Poisson's ratio and basal-plane Drude plasma energy across crystals that contain aluminium

What follows are the calculated Poisson's ratio and basal-plane Drude plasma energy of 10 crystals that contain aluminium. The method was PBEsol, and the program was VASP.

\begin{tabular}{lrrr}
\hline
crystal & structure & Poisson's ratio & basal-plane Drude plasma energy (eV) \\
\hline
NbAl3 & I4/mmm & 0.1758 & 1.6 \\
Hf2Al3Pd & R-3m & 0.2506 & 3.4 \\
TiAl4Cu & I4/mmm & 0.2736 & 3.6 \\
TiAl2Ag & P4/mmm & 0.3128 & 4.0 \\
BaMgAl3 & I-4m2 & 0.2050 & 4.2 \\
Al3PtRhRu & P4mm & 0.2971 & 4.6 \\
Al3CoNiRh & P4mm & 0.2846 & 4.8 \\
Al2CoCu & P4/mmm & 0.2879 & 5.8 \\
Al3CuAg & P3m1 & 0.3729 & 6.2 \\
AlCu & R-3m & 0.3311 & 8.8 \\
\hline
\end{tabular}

As a rule, the basal-plane Drude plasma energy is higher where the Poisson's ratio is higher. Compare TiAl2Ag with Al3CoNiRh. The Poisson's ratio is 0.3128 for TiAl2Ag and 0.2846 for Al3CoNiRh. The basal-plane Drude plasma energy is 4.0 eV for TiAl2Ag and 4.8 eV for Al3CoNiRh. So TiAl2Ag has the higher Poisson's ratio but the lower basal-plane Drude plasma energy.

Of all the crystals here, Al3CuAg has the highest Poisson's ratio, at 0.3729. NbAl3 has the lowest, at 0.1758. Crystals that contain copper number 4 here. They have a mean Poisson's ratio of 0.3164, while the others have one of 0.2543.